## Computed maximum atomic spin moment and formation energy of crystals of three elements

Here we turn to 9 crystals of three elements. Their maximum atomic spin moment and formation energy, as listed in the table, come from calculations with rev-vdW-DF2 performed in VASP 6.6.1.

```json
[
  {"crystal": "MnTeS (P2/m)", "max. spin moment of an atom (μB)": 2.794, "formation energy (eV/atom)": -0.45},
  {"crystal": "NbMnS4 (Amm2)", "max. spin moment of an atom (μB)": 2.340, "formation energy (eV/atom)": -0.91},
  {"crystal": "MoBiF (P-6m2)", "max. spin moment of an atom (μB)": 1.767, "formation energy (eV/atom)": -0.32},
  {"crystal": "MnSnS3 (R3m)", "max. spin moment of an atom (μB)": 2.843, "formation energy (eV/atom)": -0.55},
  {"crystal": "MnGeO2 (C2/m)", "max. spin moment of an atom (μB)": 4.131, "formation energy (eV/atom)": -1.18},
  {"crystal": "Mn2Sb2O5 (P-3m1)", "max. spin moment of an atom (μB)": 4.394, "formation energy (eV/atom)": -1.10},
  {"crystal": "PtReTe4 (P2/m)", "max. spin moment of an atom (μB)": 0.569, "formation energy (eV/atom)": -0.02},
  {"crystal": "Ga2FeS4 (P-3m1)", "max. spin moment of an atom (μB)": 3.237, "formation energy (eV/atom)": -0.63},
  {"crystal": "Cr2TeSe2 (R3m)", "max. spin moment of an atom (μB)": 3.018, "formation energy (eV/atom)": -0.29}
]
```

No crystal in the table exceeds PtReTe4 in formation energy (-0.02 eV/atom), and none falls below MnGeO2 (-1.18 eV/atom). Broadly speaking, formation energy and maximum atomic spin moment move in opposite directions: the crystals whose formation energy is higher mostly show a smaller maximum atomic spin moment. Counter to this trend, the formation energy of Cr2TeSe2 (-0.29 eV/atom) is higher than that of NbMnS4 (-0.91 eV/atom), and yet the maximum atomic spin moment of Cr2TeSe2 (3.018 μB) is larger than that of NbMnS4 (2.340 μB). Averaged over the 3 crystals that contain tellurium, the formation energy is -0.25 eV/atom, whereas the others average -0.78 eV/atom.